Status of the mean nearest-neighbour distance, layer spacing and energy above the bulk calculations for sheets that contain molybdenum

This report covers 15 sheets that contain molybdenum. For each of them I calculated the mean nearest-neighbour distance, layer spacing and energy above the bulk with PET-MAD-S 1.6+D3(BJ) in UPET, and the table gives the values.

| crystal | form | mean nearest-neighbour distance (Å) | layer spacing (Å) | energy above the bulk (J/m²) |
|---|---|---|---|---|
| MoAsBr | 4 layers | 2.556 | 6.591 | 0.6 |
| WMoTeSe3 | 2 layers | 2.550 | 6.740 | 0.4 |
| WMo3Se7S | 2 layers | 2.494 | 6.534 | 0.5 |
| Mo2Se3S | 2 layers | 2.465 | 6.508 | 0.4 |
| WMoSe3S | 2 layers | 2.464 | 6.522 | 0.5 |
| Mo4Se5S3 | 2 layers | 2.453 | 6.494 | 0.4 |
| WMoSe2S2 | 2 layers | 2.446 | 6.383 | 0.5 |
| W2Mo2Se3S5 | 2 layers | 2.430 | 6.316 | 0.5 |
| TiMo3Se2S6 | 2 layers | 2.424 | 6.221 | 0.5 |
| W2MoSeS5 | 2 layers | 2.416 | 6.211 | 0.5 |
| W2MoS6 | 3 layers | 2.404 | 6.131 | 0.5 |
| WMo2S6 | 2 layers | 2.404 | 6.135 | 0.5 |
| WMoS4 | 3 layers | 2.403 | 6.149 | 0.5 |
| NbReMoS6 | 2 layers | 2.401 | 6.123 | 0.5 |
| NbReMo2S8 | 2 layers | 2.400 | 6.123 | 0.5 |

Of the crystals in the table, MoAsBr has the largest mean nearest-neighbour distance (2.556 Å) and NbReMo2S8 the smallest mean nearest-neighbour distance (2.400 Å). As far as I can see, the layer spacing tends to follow the mean nearest-neighbour distance: where the mean nearest-neighbour distance is larger, the layer spacing is usually larger too. The trend does not hold for W2MoS6 and WMoS4. Although the mean nearest-neighbour distance of W2MoS6 is larger (2.404 Å compared with 2.403 Å), its layer spacing of 6.131 Å is smaller than the 6.149 Å of WMoS4.